### Computed values for crystals of space group R-3: density and volume per atom

For 9 crystals of space group R-3, density and volume per atom were computed at the PBEsol level with VASP 6.6.1, as listed below. Do not count the mean atomic mass among the results. You can work it out from the formula.

```
crystal   density (g/cm³)  volume per atom (Å³)  mean atomic mass (u)
Li2NbVS6             3.39                 17.16                 35.01
Al10CuW              4.67                 15.32                 43.10
GaIn3O6              7.07                 11.98                 51.02
GaInS3               4.69                 19.89                 56.14
ZnPbO3               8.65                 12.31                 64.12
Ge                   5.89                 20.48                 72.63
NiMo6Se8             7.41                 18.93                 84.41
LiBiBr6              5.08                 28.39                 86.92
Y3Pd4                8.24                 19.93                 98.91
```

Now compare volume per atom and mean atomic mass. Crystals with a larger volume per atom mostly have a higher mean atomic mass as well. This is a tendency, not a strict rule. Not every pair follows the trend. For Li2NbVS6 the volume per atom is 17.16 Å³ and the mean atomic mass is 35.01 u. For GaIn3O6 they are 11.98 Å³ and 51.02 u. So Li2NbVS6 has the larger volume per atom, but its mean atomic mass is lower. For LiBiBr6 the volume per atom is 28.39 Å³. No crystal in the table goes above that. For GaIn3O6 it is 11.98 Å³, and none goes below. GaInS3 and Y3Pd4 have nearly equal volume per atom, 19.89 Å³ and 19.93 Å³. Yet for GaInS3 the mean atomic mass is 56.14 u, and for Y3Pd4 it is 98.91 u.